Below are the density, mean nearest-neighbour distance and formation energy of 13 crystals of space group Pm. They come from PBEsol calculations in VASP. The mean atomic mass is not a calculated result. It follows from the formula.

<table>
<tr><th>crystal</th><th>mean atomic mass (u)</th><th>density (g/cm³)</th><th>mean nearest-neighbour distance (Å)</th><th>formation energy (eV/atom)</th></tr>
<tr><td>LiAg5Ge2</td><td>86.44</td><td>8.81</td><td>2.801</td><td>-0.051</td></tr>
<tr><td>Cd4Te3S</td><td>108.06</td><td>6.06</td><td>2.707</td><td>-0.313</td></tr>
<tr><td>NiCu5Sn2</td><td>76.73</td><td>9.41</td><td>2.578</td><td>-0.062</td></tr>
<tr><td>Ti2TaPd3SiGe2</td><td>85.48</td><td>9.39</td><td>2.506</td><td>-0.698</td></tr>
<tr><td>Al4In2As5P</td><td>61.93</td><td>4.27</td><td>2.460</td><td>-0.355</td></tr>
<tr><td>NiPtRu2Ge4</td><td>93.30</td><td>10.59</td><td>2.430</td><td>-0.347</td></tr>
<tr><td>PdPtSi2</td><td>89.42</td><td>10.08</td><td>2.427</td><td>-0.694</td></tr>
<tr><td>Al2AsP</td><td>39.96</td><td>3.06</td><td>2.397</td><td>-0.497</td></tr>
<tr><td>Hf6CN3</td><td>112.50</td><td>13.58</td><td>2.245</td><td>-1.463</td></tr>
<tr><td>LaLuSc2O6</td><td>49.98</td><td>6.52</td><td>2.118</td><td>-3.501</td></tr>
<tr><td>HfRuN</td><td>97.86</td><td>12.51</td><td>2.087</td><td>-0.678</td></tr>
<tr><td>ScGaIn2N4</td><td>50.04</td><td>5.89</td><td>2.034</td><td>-0.560</td></tr>
<tr><td>KNaH2O2</td><td>16.02</td><td>2.02</td><td>1.461</td><td>-1.335</td></tr>
</table>

Crystals with a higher formation energy tend to have a larger mean nearest-neighbour distance. An exception is Al2AsP. Its formation energy of -0.497 eV/atom is higher than the -0.698 eV/atom of Ti2TaPd3SiGe2. Its mean nearest-neighbour distance of 2.397 Å is smaller than the 2.506 Å of Ti2TaPd3SiGe2. For mean nearest-neighbour distance, LiAg5Ge2 stands at the top with 2.801 Å. KNaH2O2 stands at the bottom with 1.461 Å.